Computed density and volume per atom for elemental crystals

The following table gives calculated density and volume per atom for 20 elemental crystals. The calculations used PBEsol and were carried out in ABINIT.

| crystal | density (g/cm³) | volume per atom (Å³) |
|---|---|---|
| C (diamond) | 3.40 | 5.9 |
| V (hcp) | 6.31 | 13.4 |
| Zn (hcp) | 7.76 | 14.0 |
| P (R-3m) | 3.35 | 15.3 |
| Al (hcp) | 2.74 | 16.3 |
| Au (Cmcm) | 19.14 | 17.1 |
| Nb (bcc) | 8.77 | 17.6 |
| P (Cmce) | 2.88 | 17.9 |
| Cd (hcp) | 9.01 | 20.7 |
| As (R-3m) | 5.96 | 20.9 |
| Mg (hcp) | 1.79 | 22.5 |
| In (I4/mmm) | 7.45 | 25.6 |
| Sb (I4/mmm) | 7.68 | 26.3 |
| Sn (I4/mmm) | 7.41 | 26.6 |
| Sb (P2_1/m) | 7.07 | 28.6 |
| Sb (I4/mcm) | 6.32 | 32.0 |
| Sn (diamond) | 5.61 | 35.1 |
| I (Cmce) | 5.28 | 39.9 |
| Sr (fcc) | 2.79 | 52.1 |
| Cs (bcc) | 2.02 | 109.2 |

There is no clear connection here between density and volume per atom. The rule to keep in mind: density = mean atomic mass / volume per atom. Take the mass in u and the volume in Å³, then multiply by 1.6605 to obtain g/cm³. The largest volume per atom in the table belongs to Cs, and the smallest volume per atom belongs to C.